## Calculated longitudinal speed of sound, shear modulus, lattice parameter a and transverse speed of sound of crystals of space group F-43m that contain oxygen

For 8 crystals of space group F-43m that contain oxygen, the longitudinal speed of sound, shear modulus, lattice parameter a and transverse speed of sound were calculated with SevenNet-0+D3(BJ) using SevenNet. The results are given in the table.

```
crystal	longitudinal speed of sound (km/s)	shear modulus (GPa)	a (Å)	transverse speed of sound (km/s)
BaSrTiSnO6	6.82	93.58	8.090	3.912
MgZnAl4O8	8.74	90.17	8.116	4.721
BaSrZrTiO6	7.08	87.82	8.160	3.952
MgGa4CdO8	6.51	55.88	8.557	3.114
MgZnIn4O8	5.74	48.42	8.998	2.801
Zn4SiSnO8	6.19	42.81	8.473	2.704
MgIn4CdO8	5.46	41.89	9.146	2.581
SnSiO4	7.25	23.31	8.167	3.011
```

With some exceptions, the crystals with a larger lattice parameter a are those with a lower longitudinal speed of sound. SnSiO4 and BaSrTiSnO6 do not follow this trend. SnSiO4 has the larger lattice parameter a (8.167 Å against 8.090 Å), but its longitudinal speed of sound is higher (7.25 km/s against 6.82 km/s).

The largest lattice parameter a in the table is found for MgIn4CdO8, with 9.146 Å. The smallest lattice parameter a is that of BaSrTiSnO6, with 8.090 Å. For BaSrTiSnO6 and MgZnAl4O8, the lattice parameter a differs only slightly (8.090 Å against 8.116 Å), whereas the longitudinal speed of sound differs considerably (6.82 km/s against 8.74 km/s).